### Crystals of space group P3m1 that contain platinum: densities of states near the Fermi level

For 7 crystals of space group P3m1 that contain platinum, the densities of states near the Fermi level below were calculated with LDA in GPAW. Before these calculations, each structure was relaxed with PBEsol. Mean atomic mass comes from the formula, not from the calculations.

| crystal | DOS within 0.2 eV of the Fermi level (states/eV per atom) | mean atomic mass (u) |
|---|---|---|
| Al3NiPt | 0.211 | 66.94 |
| CoPtRuSi6 | 0.352 | 58.18 |
| PdPtSnSb | 0.431 | 135.49 |
| Ni3Pt2Si3Ge2 | 0.458 | 79.58 |
| PdPtBiSb | 0.527 | 158.06 |
| CoNiPt | 1.186 | 104.24 |
| NiPtIr2 | 1.462 | 159.55 |

The density of states near the Fermi level is highest for NiPtIr2 (1.462 states/eV per atom) and lowest for Al3NiPt (0.211 states/eV per atom). Mean atomic mass and density of states near the Fermi level mostly rise together here. Compare Al3NiPt and CoPtRuSi6: the mean atomic mass is 66.94 u against 58.18 u, the density of states near the Fermi level 0.211 states/eV per atom against 0.352 states/eV per atom, so Al3NiPt combines a higher mean atomic mass with a density of states near the Fermi level that is lower. PdPtBiSb (158.06 u) and NiPtIr2 (159.55 u) nearly match in mean atomic mass. In density of states near the Fermi level they differ clearly, 0.527 states/eV per atom against 1.462 states/eV per atom. Mean density of states near the Fermi level: 0.829 states/eV per atom for the 4 crystals that contain nickel, 0.437 states/eV per atom for the rest.